Consider the following 7 crystals of two elements. Their mean nearest-neighbour distance and density were calculated using the unnamed code at the r2SCAN+SOC level, and the results are given in the table. We should add that the mean atomic mass comes from the formula of each crystal rather than from the calculations.

\begin{tabular}{lrrr}
\hline
crystal & mean nearest-neighbour distance (Å) & density (g/cm³) & mean atomic mass (u) \\
\hline
Pt3Sn (Cu3Au type) & 2.8451 & 17.95 & 176.0 \\
HfTa (Cmmm) & 2.9361 & 15.09 & 179.7 \\
HfZn2 (cubic Laves) & 2.7214 & 10.65 & 103.1 \\
Cr3Rh (Pm-3n) & 2.3643 & 8.87 & 64.7 \\
MoC (P6\_3/mmc) & 2.1929 & 8.61 & 54.0 \\
PbTe (rock salt) & 3.2630 & 8.00 & 167.4 \\
Na3P (ReO3 type) & 2.7426 & 1.01 & 25.0 \\
\hline
\end{tabular}

The mean atomic mass and the mean nearest-neighbour distance broadly rise together: the crystals with a higher mean atomic mass are, for the most part, those with a larger mean nearest-neighbour distance. Compare Cr3Rh with Na3P. The mean atomic mass of Cr3Rh is higher (64.7 u against 25.0 u), while its mean nearest-neighbour distance is smaller (2.3643 Å against 2.7426 Å). Of all the crystals listed, PbTe has the largest mean nearest-neighbour distance (3.2630 Å) and MoC the smallest (2.1929 Å).